# Elemental crystals: volume per atom and density

This entry collects volume per atom and density for 12 elemental crystals. None of the values is measured: I calculated all of them in GPAW with PBE+D3.

```
crystal  structure  volume per atom (Å³)  density (g/cm³)
Ru             hcp                 13.37            12.55
Fe             hcp                 10.08             9.20
Pr             hcp                 25.68             9.11
Zr             hcp                 22.44             6.75
Te          P3_121                 33.27             6.37
Se          P3_121                 26.65             4.92
Ti          P6/mmm                 16.29             4.88
Ti             hcp                 16.57             4.80
Y              hcp                 31.68             4.66
Be             hcp                  7.66             1.95
Mg             hcp                 22.27             1.81
C           P4/mmm                 14.05             1.42
```

No crystal here exceeds the density of Ru, which is 12.55 g/cm³, and none falls below that of C, which is 1.42 g/cm³. Sorting the crystals by volume per atom brings no clear order into their density. Density is the ratio of mean atomic mass to volume per atom. In units of u and Å³, this ratio times 1.6605 is the density in g/cm³. A near match in volume per atom (22.44 Å³ for Zr, 22.27 Å³ for Mg) does not bring a match in density, which is 6.75 g/cm³ and 1.81 g/cm³ respectively.